Computed volume per atom, density and formation energy of crystals of space group P2_1/c

The following volume per atom, density and formation energy of 7 crystals of space group P2_1/c were calculated with UPET 0.3.1 at the PET-OMAD-S level.

```
crystal	volume per atom (Å³)	density (g/cm³)	formation energy (eV/atom)
MgBeS4	16.0	2.798	-0.741
OsSbS	18.3	10.390	-0.319
MgBeSe4	19.2	5.033	-0.583
MgBeTe4	25.2	5.969	-0.301
K2SnCl6	28.2	2.676	-1.517
CuTe2I	30.4	6.083	-0.140
KSb	37.2	3.587	-0.422
```

The formation energies span -1.517 eV/atom (K2SnCl6) to -0.140 eV/atom (CuTe2I). In general, the density is higher where the formation energy is higher. MgBeTe4 and OsSbS go against this tendency: MgBeTe4 has the higher formation energy (-0.301 eV/atom against -0.319 eV/atom), yet its density is lower (5.969 g/cm³ against 10.390 g/cm³).